The table below holds the density and formation energy for 10 crystals of space group Pnma. All values are computed with PBE in CP2K.

| crystal | density (g/cm³) | formation energy (eV/atom) |
|---|---|---|
| PdWSi | 11.890 | -0.16 |
| CoWP | 12.465 | -0.41 |
| CoNiSi | 7.416 | -0.44 |
| AlNi | 5.773 | -0.56 |
| HfMoSi | 10.098 | -0.75 |
| TiSi | 4.210 | -0.78 |
| In2O3 | 7.124 | -1.29 |
| Sr2ZnS3 | 3.830 | -1.70 |
| SrRuO3 | 6.288 | -1.77 |
| Al2GeO5 | 3.786 | -2.43 |

Of all the crystals here, CoWP has the highest density (12.465 g/cm³) and Al2GeO5 the lowest density (3.786 g/cm³). As a rule, the formation energy is higher where the density is higher, though not in every case. Against this tendency, the formation energy of In2O3 (-1.29 eV/atom) is lower than that of AlNi (-0.56 eV/atom), although In2O3 has a higher density (7.124 g/cm³ against 5.773 g/cm³).